The table we put together listed the density of states near the Fermi level, work function and maximum atomic spin moment of 10 films that contain iron, all calculated with PBEsol in Quantum ESPRESSO.

\begin{tabular}{lrrrrr}
\hline
crystal & crystal structure & film & DOS within 0.2 eV of the Fermi level (states/eV per atom) & work function (eV) & max. spin moment of an atom (μB) \\
\hline
FePd3(111) & Cu3Au type & 6.6 Å & 0.90 & 5.13 & 3.344 \\
FePd(11-20) & R-3m & 8.0 Å & 0.84 & 4.57 & 3.020 \\
Fe2CoPd(001) & Cmcm & 4.0 Å & 0.93 & 4.80 & 3.014 \\
FeNi3(111) & Cu3Au type & 8.1 Å & 0.82 & 5.18 & 2.912 \\
FeCoNi2(110) & P4mm & 5.2 Å & 1.30 & 4.87 & 2.911 \\
Fe3Ni2(10-11) & R-3m & 9.9 Å & 1.21 & 4.63 & 2.822 \\
BaFe2As2(101) & I4/mmm & 3.7 Å & 0.77 & 4.16 & 2.142 \\
FeSiGe(010) & Ima2 & 11.4 Å & 0.55 & 4.88 & 1.079 \\
Fe3Ni5Pd2B10(010) & – & 7 Å, Pd at the surface & 0.44 & 4.94 & 0.796 \\
Ga2Fe3B10(010) & – & 8 Å, Ga at the surface & 0.25 & 4.63 & 0.685 \\
\hline
\end{tabular}

FePd3(111) stood out with the largest maximum atomic spin moment of the set, 3.344 μB, and Ga2Fe3B10(010) with the smallest maximum atomic spin moment, 0.685 μB. There was a rough trend: a larger maximum atomic spin moment tended to come with a higher density of states near the Fermi level. Take FePd3(111) and FeCoNi2(110). FePd3(111) had a larger maximum atomic spin moment (3.344 μB vs. 2.911 μB) but a lower density of states near the Fermi level (0.90 states/eV per atom vs. 1.30 states/eV per atom), which went against the trend. FePd(11-20) and Fe3Ni2(10-11) broke the pattern too: FePd(11-20) had the larger maximum atomic spin moment, 3.020 μB against 2.822 μB, yet its density of states near the Fermi level was lower, 0.84 states/eV per atom against 1.21 states/eV per atom.